**Crystals that contain magnesium: computed density of states near the Fermi level and Debye temperature**

Below you will find density of states near the Fermi level and Debye temperature of 7 crystals that contain magnesium. The numbers come from LDA calculations run in VASP.

| crystal | structure | DOS within 0.2 eV of the Fermi level (states/eV per atom) | elastic Debye temperature (K) |
|---|---|---|---|
| MgTl | CsCl type | 0.4 | 101.11 |
| MgHg | CsCl type | 0.3 | 159.69 |
| MgPtSb | half-Heusler | 0.4 | 250.00 |
| MgAg | CsCl type | 0.3 | 297.71 |
| MgNiSb | half-Heusler | 0.5 | 363.24 |
| MgRh | CsCl type | 0.6 | 413.21 |
| MgB2 | P6/mmm | 0.2 | 1078.04 |

We could not find any clear link between Debye temperature and density of states near the Fermi level in these results. For density of states near the Fermi level, the range runs from 0.2 states/eV per atom for MgB2 up to 0.6 states/eV per atom for MgRh.